**Table: effective hole mass and minimum direct gap of crystals that contain arsenic**

I've put the effective hole mass and minimum direct gap of 8 crystals that contain arsenic into the table below. The figures come from LDA calculations run in GPAW. The structures had already been relaxed with r2SCAN before any of these calculations. The mean atomic masses come straight from the chemical formulae rather than from the calculations.

| crystal | mean atomic mass (u) | hole mass (mₑ) | minimum direct gap (eV) |
|---|---|---|---|
| Al6As5P (Pm) | 47.3 | 0.24 | 1.3 |
| BaHfAs2O8 (P-3m1) | 49.5 | 1.85 | 3.9 |
| MgSiAs2 (I-42d) | 50.6 | 0.20 | 1.2 |
| CsHgAs3O6 (R3) | 59.5 | 0.94 | 1.8 |
| ZnSiAs2 (I-42d) | 60.8 | 0.13 | 1.0 |
| AlGa4As5 (R3m) | 68.0 | 0.08 | 0.5 |
| CdSiAs2 (I-42d) | 72.6 | 0.08 | 0.4 |
| TiRhAs (half-Heusler) | 75.2 | 0.58 | 1.6 |

- Of all the crystals here, BaHfAs2O8 has the largest minimum direct gap (3.9 eV) and CdSiAs2 the smallest (0.4 eV).
- If you compare two crystals, the one with the larger effective hole mass usually has the larger minimum direct gap as well.
- Split the table into the 3 crystals that contain silicon and the rest, and the mean minimum direct gap is 0.9 eV in the first group and 1.8 eV in the second.